### Overview of the calculated density of states near the Fermi level, Fermi velocity and mean nearest-neighbour distance of crystals of the CsCl type

The table reports density of states near the Fermi level, Fermi velocity and mean nearest-neighbour distance for 11 crystals of the CsCl type. These values were not measured but calculated, with rev-vdW-DF2 in VASP.

| crystal | DOS within 0.2 eV of the Fermi level (states/eV per atom) | mean Fermi velocity (×10⁵ m/s) | mean nearest-neighbour distance (Å) |
|---|---|---|---|
| ZnAu | 0.242 | 14.6 | 2.740 |
| MgAg | 0.278 | 13.3 | 2.858 |
| AlPt | 0.332 | 10.1 | 2.666 |
| YCl | 0.442 | 7.4 | 2.978 |
| WMo | 0.522 | 6.3 | 2.736 |
| InRh | 0.577 | 3.8 | 2.785 |
| LaIn | 0.602 | 3.4 | 3.402 |
| HgCl | 0.864 | 4.0 | 3.115 |
| LuMg | 1.138 | 3.7 | 3.196 |
| TiMo | 1.713 | 4.2 | 2.723 |
| ThLa | 2.166 | 3.4 | 3.503 |

An inverse relation between Fermi velocity and mean nearest-neighbour distance is seen: the crystals with a higher Fermi velocity mostly show a smaller mean nearest-neighbour distance. One deviation is seen for MgAg compared with TiMo: the Fermi velocity is higher for MgAg (13.3 ×10⁵ m/s) than for TiMo (4.2 ×10⁵ m/s), whereas the mean nearest-neighbour distance of MgAg (2.858 Å) is larger than that of TiMo (2.723 Å). Values of the mean nearest-neighbour distance range from 2.666 Å for AlPt to 3.503 Å for ThLa.